# Point defects in crystals that contain oxygen: change in volume per atom and maximum gap near the Fermi level

The table below lists the change in volume per atom and maximum gap near the Fermi level of 7 point defects in crystals that contain oxygen, all calculated with PBE in VASP.

```json
[
  {"crystal": "LuTaO4", "crystal structure": "C2/c", "defect": "Ca-doped, cell of 24 atoms", "change in volume (%)": 1.956, "max. gap near the Fermi level (eV)": 4.08},
  {"crystal": "SnO2", "crystal structure": "I4_1/amd", "defect": "Nb-doped, cell of 30 atoms", "change in volume (%)": 1.240, "max. gap near the Fermi level (eV)": 1.49},
  {"crystal": "HfSiO4", "crystal structure": "I4_1/amd", "defect": "Sb-doped, cell of 36 atoms", "change in volume (%)": 1.153, "max. gap near the Fermi level (eV)": 2.68},
  {"crystal": "Ba3SrNb2O9", "crystal structure": "P-3m1", "defect": "Ta-doped, cell of 30 atoms", "change in volume (%)": -0.124, "max. gap near the Fermi level (eV)": 3.06},
  {"crystal": "Cu2O", "crystal structure": "Pn-3m", "defect": "Co-doped, cell of 24 atoms", "change in volume (%)": -0.149, "max. gap near the Fermi level (eV)": 0.24},
  {"crystal": "SrTiO3", "crystal structure": "cubic perovskite", "defect": "Y-doped, cell of 40 atoms", "change in volume (%)": -0.606, "max. gap near the Fermi level (eV)": 2.01},
  {"crystal": "Ca2WMoO8", "crystal structure": "I-4", "defect": "Y-doped, cell of 24 atoms", "change in volume (%)": -2.320, "max. gap near the Fermi level (eV)": 3.37}
]
```

For these crystals, the maximum gap near the Fermi level and the change in volume per atom seem to vary independently of each other. Of the crystals in the table, Ca-doped LuTaO4 has the largest change in volume per atom, at 1.956 %, and Y-doped Ca2WMoO8 has the smallest change in volume per atom, at -2.320 %.